For 9 crystals that contain scandium I ran PBE calculations in VASP. The table shows the resulting band gap, density and volume per atom. The average atomic mass is fixed by the formula, so it doesn't depend on the calculations.

```
crystal            band gap (eV)  density (g/cm³)  mean atomic mass (u)  volume per atom (Å³)
ScGaP2 (P4/mmm)             0.00             3.97                  44.2                18.475
Sc2NbVSi4 (Pm)              0.00             4.47                  43.3                16.074
ScPdRu (Imma)               0.00             8.24                  84.1                16.958
ScNbSi2 (Pmn2_1)            0.00             4.86                  48.5                16.568
Sc2Pt3Si2 (Pbam)            0.00            10.65                 104.5                16.291
Sc3B5As8 (Pm)               0.00             4.60                  49.3                17.798
YSc3In3N7 (I4mm)            0.26             6.23                  47.6                12.693
ScTi2AgO6 (I-42m)           1.52             5.17                  34.5                11.059
LuScAlGaO6 (R3)             4.27             6.34                  41.3                10.802
```

Of all the entries, ScGaP2 comes out with the largest volume per atom (18.475 Å³), while the smallest volume per atom belongs to LuScAlGaO6 (10.802 Å³). As a rough trend, the entries with a larger volume per atom have a smaller band gap.